# Band gap, electron affinity and ionisation energy in a set of films that contain hafnium

Below are the band gap, electron affinity and ionisation energy of 7 films that contain hafnium. We calculated them with PW91, using SIESTA 5.4.2. The structures were relaxed beforehand with PBEsol.

```json
[
  {"crystal": "Sr2ZrHfO6(100)", "crystal structure": "I4/m", "film": "8.6 Å", "band gap (eV)": 3.84, "electron affinity (eV)": 1.74, "ionisation energy (eV)": 5.577},
  {"crystal": "HfSO(001)", "crystal structure": "P2_13", "film": "8.5 Å", "band gap (eV)": 2.13, "electron affinity (eV)": 2.95, "ionisation energy (eV)": 5.085},
  {"crystal": "HfO2(001)", "crystal structure": "P2_1/c", "film": "10.3 Å", "band gap (eV)": 3.79, "electron affinity (eV)": 3.13, "ionisation energy (eV)": 6.922},
  {"crystal": "HfNiSi(110)", "crystal structure": "half-Heusler", "film": "4.0 Å", "band gap (eV)": 0.26, "electron affinity (eV)": 3.33, "ionisation energy (eV)": 3.586},
  {"crystal": "RbHfAgTe3(010)", "crystal structure": "P2_1/m", "film": "4.2 Å", "band gap (eV)": 1.43, "electron affinity (eV)": 3.63, "ionisation energy (eV)": 5.064},
  {"crystal": "Hf2NiPtSn2(11-20)", "crystal structure": "R3m", "film": "4.4 Å", "band gap (eV)": 0.33, "electron affinity (eV)": 3.66, "ionisation energy (eV)": 3.986},
  {"crystal": "HfSnO4(100)", "crystal structure": "Cmmm", "film": "10.2 Å", "band gap (eV)": 1.10, "electron affinity (eV)": 6.18, "ionisation energy (eV)": 7.278}
]
```

Compare the band gap with the electron affinity. In most cases the crystal whose band gap is larger has the smaller electron affinity. Compare HfSnO4(100) and HfNiSi(110). HfSnO4(100) has the larger band gap, 1.10 eV against 0.26 eV. But its electron affinity, 6.18 eV, is larger than the 3.33 eV of HfNiSi(110).